In this example, SIESTA and PBEsol+D3 were used to calculate the densities for 12 crystals of space group I-4m2 that contain sulfur, and the results are collected in the table below. The mean atomic mass in the table is not a calculated result. It follows directly from the chemical formula.

```
crystal	mean atomic mass (u)	density (g/cm³)
Zn3SeS2	57	4.8
Cd2HgSe2S	103	6.4
Mg2HgSe2S	73	4.8
Cd2PbS3	88	5.4
Cd5TeSe2S2	91	5.7
MgCd2S3	58	4.1
Cd2HgS3	87	6.0
Zn3Te2S	81	5.6
Cd3SeS2	80	5.4
Cd3Te2S	104	5.9
Mg3Te2S	60	3.5
Zn2HgSe2S	87	6.3
```

As a general pattern, the density tends to be higher where the mean atomic mass is higher. Some crystals may not follow it. Looking closely, Cd5TeSe2S2 and Zn2HgSe2S do not fit the pattern. The mean atomic mass is 91 u for Cd5TeSe2S2 and 87 u for Zn2HgSe2S, while the density is 5.7 g/cm³ for Cd5TeSe2S2 and 6.3 g/cm³ for Zn2HgSe2S, so the density of Cd5TeSe2S2 is lower. Since density is mean atomic mass divided by volume per atom, heavier atoms can be outweighed by a larger volume. That is what happens for Cd5TeSe2S2: its volume per atom is 26.73 Å³, against 22.99 Å³ for Zn2HgSe2S, so it ends up less dense despite its heavier atoms. A quick scan shows that the density ranges from 3.5 g/cm³ for Mg3Te2S up to 6.4 g/cm³ for Cd2HgSe2S. If we average separately, the 3 crystals that contain magnesium reach a mean density of 4.1 g/cm³, and the rest reach 5.7 g/cm³.